Results for crystals that contain barium: band gap and effective electron mass

Each of the 11 crystals that contain barium in the table has been treated with LDA in Quantum ESPRESSO 7.5, and the band gap and effective electron mass given there are the results of these calculations.

| crystal | band gap (eV) | electron mass (mₑ) |
|---|---|---|
| BaPb3Se4 (Pm-3m) | 0.35 | 0.11 |
| BaSeS (Cc) | 0.86 | 0.25 |
| Ba2SnO4 (I4/mmm) | 2.93 | 0.38 |
| BaMg2SbAs (C2/m) | 0.77 | 0.34 |
| BaAlGeH (P3m1) | 0.64 | 0.25 |
| BaTiO3 (R3m) | 2.13 | 0.75 |
| BaSrZr2O6 (Fm-3m) | 3.25 | 0.47 |
| Ba3ZrHf2O9 (P4/mmm) | 3.34 | 0.50 |
| Ba2ScGaO4F2 (I4/mmm) | 3.50 | 0.49 |
| BaZrO3 (cubic perovskite) | 3.18 | 0.47 |
| BaSrZr2O6 (P4/mmm) | 3.23 | 0.48 |

The band gap ranges from 0.35 eV for BaPb3Se4 to 3.50 eV for Ba2ScGaO4F2. Crystals with a larger band gap tend to have a larger effective electron mass as well. Counter to this trend, the band gap of BaSrZr2O6 (Fm-3m) (3.25 eV) is larger than that of BaTiO3 (2.13 eV), and yet the effective electron mass of BaSrZr2O6 (Fm-3m) (0.47 mₑ) is smaller than that of BaTiO3 (0.75 mₑ). Splitting the table, one finds a mean band gap of 3.08 eV among the 7 crystals that contain oxygen and of 0.66 eV among the others.